Here we collect the density and minimum direct gap of 10 crystals that contain tellurium. The values come from calculations with revPBE+D3(BJ), run in SIESTA. The mean atomic mass comes from the chemical formula, not from the calculations.

| crystal | structure | density (g/cm³) | mean atomic mass (u) | minimum direct gap (eV) |
|---|---|---|---|---|
| Mg4As2Te | P-6m2 | 3.1 | 53.52 | 1.08 |
| CaMgTeSe | R3m | 4.5 | 67.74 | 2.33 |
| SrMgTeSe | R3m | 4.8 | 79.62 | 2.20 |
| BaMgTeSe | R3m | 5.1 | 92.05 | 2.06 |
| Zn3TeSeS | Cm | 5.1 | 72.46 | 1.36 |
| Ga2TeSe | R3m | 5.2 | 86.50 | 0.31 |
| In8Te2Se3S3 | P3m1 | 5.4 | 94.18 | 0.20 |
| CdTe | zinc blende | 5.8 | 120.00 | 0.94 |
| CdTe | wurtzite | 5.8 | 120.00 | 0.99 |
| Sb2Te3 | Pnma | 6.7 | 125.26 | 0.33 |

The minimum direct gap is largest for CaMgTeSe, at 2.33 eV. It is smallest for In8Te2Se3S3, at 0.20 eV. There is an inverse trend between the minimum direct gap and the density. Crystals with a larger minimum direct gap mostly show a lower density.

An exception is CdTe (wurtzite). Its minimum direct gap of 0.99 eV is larger than the 0.31 eV of Ga2TeSe. Its density of 5.8 g/cm³ is higher than the 5.2 g/cm³ of Ga2TeSe. In the series CaMgTeSe 2.33 eV, SrMgTeSe 2.20 eV, BaMgTeSe 2.06 eV, one element moves down its group. The minimum direct gap decreases with each step.